## Maximum atomic spin moment and density of states near the Fermi level of point defects in crystals that contain copper

The table lists maximum atomic spin moment and density of states near the Fermi level for 7 point defects in crystals that contain copper, calculated with PBEsol in SIESTA.

```
crystal   crystal structure                               defect  max. spin moment of an atom (μB)  DOS within 0.4 eV of the Fermi level (states/eV per atom)
NiCu                   R-3m                               25% Au                             0.226                                                       1.22
CoNiCu4                R-3m  Co-on-Ni antisite, cell of 24 atoms                             1.473                                                       1.12
Co2NiCu2               P3m1                               25% Li                             1.622                                                       0.83
Co3Ni4Cu               P3m1                               25% Pd                             1.778                                                       1.10
ZnCu7                  P2/m           Fe-doped, cell of 32 atoms                             2.467                                                       0.35
Cu3Ge                 P-6m2                             16.7% Fe                             2.722                                                       0.46
SrCu2Sb2               Cmme           Mn-doped, cell of 30 atoms                             3.543                                                       0.25
```

The maximum atomic spin moment ranges from 0.226 μB for NiCu with 25% Au up to 3.543 μB for Mn-doped SrCu2Sb2. There is a tendency for the maximum atomic spin moment to be smaller in crystals whose density of states near the Fermi level is higher. An exception appears with Co3Ni4Cu with 25% Pd (density of states near the Fermi level 1.10 states/eV per atom, maximum atomic spin moment 1.778 μB) and Co2NiCu2 with 25% Li (density of states near the Fermi level 0.83 states/eV per atom, maximum atomic spin moment 1.622 μB): the crystal with the higher density of states near the Fermi level, Co3Ni4Cu with 25% Pd, has the larger maximum atomic spin moment. The 4 crystals that contain nickel have a mean maximum atomic spin moment of 1.275 μB. The others average 2.911 μB.